Crystals that contain selenium: minimum direct gaps

This table holds calculated values of the minimum direct gaps for 10 crystals that contain selenium, obtained with HSE06+D3(BJ) in VASP 6.6.1. For the structures, we rely on a prior relaxation with r2SCAN+D3(BJ). The column for mean atomic mass comes from the formula alone and not from the calculations.

| crystal | minimum direct gap (eV) | mean atomic mass (u) |
|---|---|---|
| GaSe (R-3m) | 1.728 | 74 |
| Se2C (Cmce) | 2.866 | 57 |
| BSe (R-3m) | 4.001 | 45 |
| SnSe2 (CdI2 type) | 1.879 | 92 |
| MoSe2 (R3m) | 1.910 | 85 |
| InSe (P-6m2) | 1.166 | 97 |
| Cu2Bi2SeSO2 (P4mm) | 1.490 | 86 |
| Sb4Te3Se3 (C2/m) | 0.244 | 111 |
| MoSe2 (P6_3/mmc) | 1.843 | 85 |
| Bi2TeSe2 (C2/m) | 0.754 | 141 |

The minimum direct gap is largest for BSe, at 4.001 eV, and smallest for Sb4Te3Se3, at 0.244 eV. On the whole, the minimum direct gap falls as the mean atomic mass rises, with some exceptions. An exception is SnSe2: its mean atomic mass of 92 u is higher than that of GaSe (74 u), while its minimum direct gap of 1.879 eV is larger than that of GaSe (1.728 eV).